Onset of strong absorption, median optical transition energy and refractive index at 589 nm results for crystals of three elements

This record gives calculated onset of strong absorption, median optical transition energy and refractive index at 589 nm for 6 crystals of three elements. The calculations were run in VASP 6.6.1 with MGGAC. Structural relaxation had been done separately, with HSE06. Unlike the other columns, the mean atomic mass came directly from the composition.

| crystal | structure | mean atomic mass (u) | onset of absorption above 10 per μm (eV) | median optical transition energy (eV) | refractive index at 589 nm |
|---|---|---|---|---|---|
| Li3TaO4 | I-43m | 33 | 5.877 | 10.27 | 2.0 |
| ZnSnP2 | I-42d | 62 | 2.796 | 4.97 | 3.4 |
| Li3BiO4 | I-43m | 37 | 2.921 | 8.53 | 2.1 |
| Li3NbO4 | I-43m | 22 | 5.183 | 9.46 | 2.0 |
| Si5SnN8 | Pm | 27 | 5.374 | 10.65 | 2.0 |
| B2AsP | P-4m2 | 32 | 4.176 | 6.73 | 3.0 |

A higher refractive index at 589 nm mostly went together with a lower median optical transition energy. A mean refractive index at 589 nm of 2.0 was found for the 3 crystals that contain oxygen, compared with 2.8 for the remainder.